### Crystals that contain indium and their calculated band gaps

The band gaps given here for 10 crystals that contain indium were obtained by calculation, with r2SCAN+rVV10 as the method and VASP as the code. The geometries entering the workflow had already been relaxed using PBEsol, not the method of the property calculations. The mean atomic mass is taken from the chemical formula and does not depend on the calculations.

```json
[
  {"crystal": "AlIn2P2N (P3m1)", "mean atomic mass (u)": 55.4, "band gap (eV)": 0.00},
  {"crystal": "Zr2InC (P6_3/mmc)", "mean atomic mass (u)": 77.3, "band gap (eV)": 0.00},
  {"crystal": "KInSe2 (I-42d)", "mean atomic mass (u)": 78.0, "band gap (eV)": 1.85},
  {"crystal": "In2Cu3Ag3 (Pmm2)", "mean atomic mass (u)": 93.0, "band gap (eV)": 0.00},
  {"crystal": "In2SbCl (R-3m)", "mean atomic mass (u)": 96.7, "band gap (eV)": 0.00},
  {"crystal": "ScGaInN3 (P3m1)", "mean atomic mass (u)": 45.3, "band gap (eV)": 2.09},
  {"crystal": "Al3InN4 (Pmn2_1)", "mean atomic mass (u)": 31.5, "band gap (eV)": 2.47},
  {"crystal": "GaIn2As3 (Imm2)", "mean atomic mass (u)": 87.4, "band gap (eV)": 0.25},
  {"crystal": "In3AgAu (C2)", "mean atomic mass (u)": 129.9, "band gap (eV)": 0.00},
  {"crystal": "ScAlIn2N4 (Pm)", "mean atomic mass (u)": 44.7, "band gap (eV)": 1.36}
]
```

A similar mean atomic mass, 77.3 u for Zr2InC and 78.0 u for KInSe2, does not lead to a similar band gap here: the values are 0.00 eV and 1.85 eV. In general, a higher mean atomic mass goes along with a smaller band gap in these crystals, with some exceptions. One exception is GaIn2As3 compared with AlIn2P2N. Although the mean atomic mass of GaIn2As3 is higher, at 87.4 u against 55.4 u, its band gap of 0.25 eV is larger than the 0.00 eV of AlIn2P2N. Averaged over the 4 crystals that contain nitrogen, the band gap is 1.48 eV. For the rest of the table the mean is 0.35 eV.